# Table of mean nearest-neighbour distance and surface energy for films with (100) faces

I computed the mean nearest-neighbour distance and surface energy of 15 films with (100) faces at the PET-OMAD-S level with UPET 0.3.1, and the table below summarizes the values.

```
crystal        crystal structure    film  mean nearest-neighbour distance (Å)  surface energy (J/m²)
K2Na3Cl5(100)             I4/mmm   8.4 Å                               2.8142                    0.2
SnP(100)                    I4mm   9.7 Å                               2.6092                    0.7
Al2NiPt(100)              Pmn2_1   8.2 Å                               2.4579                    1.8
CoMo2S4(100)                C2/m   5.6 Å                               2.1870                    2.7
ScVB2(100)                Pmn2_1   6.1 Å                               1.9871                    2.8
TaNbSb2(100)                Imm2   3.7 Å                               2.7362                    1.5
ZrTiO4(100)                 Pmma   3.9 Å                               1.9006                    0.7
CuBiSeO(100)              P4/nmm   4.0 Å                               2.2197                    0.5
ScTaO4(100)                 Cmmm  13.3 Å                               1.9207                    1.8
PdSi(100)                   Pnma   8.3 Å                               2.4012                    1.7
Nb2AsP(100)                 Imm2  10.0 Å                               2.4922                    2.5
HfTiSi2(100)              Pmn2_1   5.5 Å                               2.4870                    2.0
Al3AsP2(100)              Pmn2_1   5.9 Å                               2.3567                    1.0
GaIn2P3(100)                Imm2   8.0 Å                               2.4072                    0.7
YSc2InN4(100)              I-4m2  11.5 Å                               2.2180                    1.0
```

The smallest mean nearest-neighbour distance in this set is that of ZrTiO4(100) (1.9006 Å), and the largest is that of K2Na3Cl5(100) (2.8142 Å). The mean nearest-neighbour distance and the surface energy do not appear to be related in any clear way here. The mean nearest-neighbour distance of ZrTiO4(100) (1.9006 Å) is close to that of ScTaO4(100) (1.9207 Å), whereas the surface energy is 0.7 J/m² for ZrTiO4(100) and 1.8 J/m² for ScTaO4(100).